### Volume per atom and band gap across crystals that contain arsenic

This screening covered 8 crystals that contain arsenic. Their volume per atom and band gap were computed with HSE12 in VASP 6.6.1 and are collected in the table. Keep in mind that the mean atomic mass is taken from the formula and is not an output of the calculations.

| crystal | structure | volume per atom (Å³) | band gap (eV) | mean atomic mass (u) |
|---|---|---|---|---|
| Al2GaCd3As3Se3 | Cm | 25.3 | 2.03 | 76.88 |
| MgGeSbAs | I2_12_12_1 | 27.5 | 1.23 | 73.40 |
| AlCdAsSe | R3m | 25.3 | 2.30 | 73.32 |
| MgSnAs2 | I-42d | 27.3 | 1.56 | 73.21 |
| Mg2Ge2SbAs2P | C2 | 25.2 | 1.67 | 62.06 |
| Mg2SiSnAs4 | I-4 | 25.2 | 2.18 | 61.89 |
| MgGeAsP | I2_12_12_1 | 23.0 | 2.20 | 50.71 |
| MgSiAs2 | I-42d | 23.1 | 2.04 | 50.56 |

The volume per atom ranges from 23.0 Å³ for MgGeAsP to 27.5 Å³ for MgGeSbAs. Sorting the table by mean atomic mass shows the volume per atom mostly increasing along with it. Al2GaCd3As3Se3 goes against the trend when set beside MgSnAs2. Its mean atomic mass is higher, 76.88 u against 73.21 u, while its volume per atom is smaller, 25.3 Å³ against 27.3 Å³.